Here we give the band gaps for 15 crystals that contain oxygen. These are calculated values, obtained with revPBE in Elk 10.4.9. The structures were not relaxed with the method used for these calculations. They come from an earlier relaxation with PBE. Keep in mind that the mean atomic mass is taken from the formula and is not an output of the calculations.

```
crystal           structure  band gap (eV)  mean atomic mass (u)
BaCr2Bi2O            P4/mmm            0.0                112.55
Bi2O3                 P-3m1            1.2                 93.19
SnPbO3     cubic perovskite            1.1                 74.78
HfO2               P4_2/mnm            4.0                 70.16
La2SnPbO6               R-3            2.7                 69.97
PbTiO3     cubic perovskite            1.7                 60.61
WO3               ReO3 type            0.6                 57.96
MgCd2SnO4              Pmm2            1.0                 53.98
Ti2SnPbO6               R-3            2.1                 51.76
Mo4O5                  I4/m            0.0                 51.53
Sc2SnPbO6               R-3            3.1                 51.18
WMoO6                 Fm-3m            0.3                 46.97
LaAlO3     cubic perovskite            3.6                 42.78
ZrTiO4                P-4m2            2.4                 33.85
Ti4O5                  I4/m            0.0                 30.16
```

We see no consistent pattern linking band gap to mean atomic mass among these crystals. It is worth remembering that revPBE usually gives band gaps smaller than those measured.